The table lists linear thermal expansion coefficient at 300 K and elastic constant C33 for 11 crystals that contain mercury, calculated with PBEsol in VASP.

| crystal | structure | linear thermal expansion at 300 K (×10⁻⁶/K) | C33 (GPa) |
|---|---|---|---|
| MgHgO2 | R-3m | 11 | 414 |
| ZnHgTeSe | R3m | 6 | 89 |
| Rb2HgO2 | I4/mmm | 29 | 80 |
| ZnHg2Te3 | P3m1 | 6 | 77 |
| Hg2TeSe | R3m | 5 | 75 |
| CdHgTeSe | R3m | 5 | 73 |
| MgHgSe2 | R3m | 3 | 72 |
| ZnCd2HgTe4 | P-4m2 | 6 | 57 |
| MgHg2Te3 | I-4m2 | 5 | 48 |
| AlInHgSe4 | I-4 | 8 | 45 |
| In2HgTe4 | I-4 | 10 | 39 |

At 29 ×10⁻⁶/K, the linear thermal expansion coefficient at 300 K of Rb2HgO2 is the largest linear thermal expansion coefficient at 300 K in the table. At 3 ×10⁻⁶/K, that of MgHgSe2 is the smallest linear thermal expansion coefficient at 300 K. Elastic constant C33 and linear thermal expansion coefficient at 300 K show no clear relation in this table. For the 7 crystals that contain tellurium, the linear thermal expansion coefficient at 300 K averages 6 ×10⁻⁶/K. The remaining crystals average 13 ×10⁻⁶/K.